**Table of Drude plasma energy and basal-plane product of resistivity and mean free path for crystals of space group P4/mmm**

The table below lists the Drude plasma energy and basal-plane product of resistivity and mean free path of 8 crystals of space group P4/mmm, as I calculated them with PBEsol in ABINIT 10.8.3. Unlike the other columns, the mean atomic mass comes from the formula, not from the calculations.

\begin{tabular}{lrrr}
\hline
crystal & Drude plasma energy (eV) & mean atomic mass (u) & basal-plane product of resistivity and mean free path (×10⁻¹⁶ Ω m²) \\
\hline
RhIr & 9.87 & 147.6 & 3.6 \\
AuPt & 6.89 & 196.0 & 6.8 \\
TaNbC2 & 7.78 & 74.5 & 7.2 \\
AgPt & 6.86 & 151.5 & 6.7 \\
AlRu2Si & 6.54 & 64.3 & 8.9 \\
PdPt & 7.77 & 150.8 & 4.0 \\
TiAl & 4.94 & 37.4 & 8.0 \\
ZrHfC2 & 3.22 & 73.4 & 30.8 \\
\hline
\end{tabular}

Where the basal-plane product of resistivity and mean free path is larger, the Drude plasma energy tends to be lower. The tendency does not hold for TaNbC2 and AgPt. The basal-plane product of resistivity and mean free path of TaNbC2 is larger (7.2 ×10⁻¹⁶ Ω m² against 6.7 ×10⁻¹⁶ Ω m²), but its Drude plasma energy (7.78 eV) is higher than that of AgPt (6.86 eV). The Drude plasma energy of RhIr, 9.87 eV, is the highest in the table, and that of ZrHfC2, 3.22 eV, is the lowest.